Density of states near the Fermi level, density and mean nearest-neighbour distance in crystals of space group P4/mmm

This table gives density of states near the Fermi level, density and mean nearest-neighbour distance for 16 crystals of space group P4/mmm, all values calculated with rSCAN in VASP.

| crystal | DOS within 0.2 eV of the Fermi level (states/eV per atom) | density (g/cm³) | mean nearest-neighbour distance (Å) |
|---|---|---|---|
| NbRu | 1.12 | 10.229 | 2.741 |
| TaCoRu2 | 1.03 | 13.452 | 2.680 |
| NaCdO2 | 0.95 | 5.757 | 2.241 |
| ReMo3 | 0.81 | 12.771 | 2.715 |
| TiTaMo6 | 0.55 | 10.533 | 2.738 |
| CuSiSb2 | 0.48 | 6.929 | 2.947 |
| Sr2NbSnO6 | 0.35 | 5.945 | 2.198 |
| TiAlCo2 | 0.31 | 6.538 | 2.514 |
| AlCu3 | 0.29 | 7.459 | 2.556 |
| Sr2TiNbO6 | 0.20 | 5.374 | 2.135 |
| SrAl2SnO6 | 0.18 | 5.840 | 1.981 |
| NaPbO2 | 0.16 | 7.943 | 2.270 |
| CdHgO2 | 0.14 | 10.362 | 2.397 |
| LiInO | 0.12 | 5.746 | 2.152 |
| CdPbTeS | 0.11 | 7.112 | 2.913 |
| SbO2F | 0.09 | 4.932 | 1.926 |

Mean nearest-neighbour distance and density tend to rise together, a larger mean nearest-neighbour distance mostly going with a higher density. The tendency does not hold for CuSiSb2 and TaCoRu2: the mean nearest-neighbour distance of CuSiSb2 is larger (2.947 Å against 2.680 Å), while its density is lower (6.929 g/cm³ against 13.452 g/cm³). CdPbTeS and CdHgO2 also depart from the tendency: CdPbTeS has the larger mean nearest-neighbour distance (2.913 Å against 2.397 Å), yet its density is lower (7.112 g/cm³ against 10.362 g/cm³). Among these crystals the density is highest for TaCoRu2 (13.452 g/cm³) and lowest for SbO2F (4.932 g/cm³).